We calculated density and volume per atom for 12 crystals of space group P3m1. The method was EAM. The program was LAMMPS. The results are listed below.

```
crystal	density (g/cm³)	volume per atom (Å³)
TaAl	9.8	17.55
Fe3CoNi2	8.3	11.49
FeCo6Ni5	8.8	11.10
NiPt	16.4	12.86
TiAl3Pt	6.0	18.02
TiAl2Ag	5.0	17.34
Co5Ni4Pd	9.2	11.52
CoAg	9.7	14.27
Co7Cu2Ag3	9.2	12.95
CoCu5Ag2	9.2	13.41
TiW	10.9	17.63
FeNiCu	8.6	11.50
```

No clear trend links volume per atom and density in these data. To obtain density, divide the mean atomic mass by the volume per atom. Mass is in u and volume in Å³. The factor 1.6605 converts the result to g/cm³.

The volume per atom ranges from 11.10 Å³ for FeCo6Ni5 to 18.02 Å³ for TiAl3Pt. The mean volume per atom is 17.66 Å³ for the 3 crystals that contain titanium. For the remaining crystals it is 12.96 Å³. Compare TaAl with TiAl2Ag. Their volumes per atom nearly match, at 17.55 Å³ and 17.34 Å³. Their densities do not, at 9.8 g/cm³ and 5.0 g/cm³.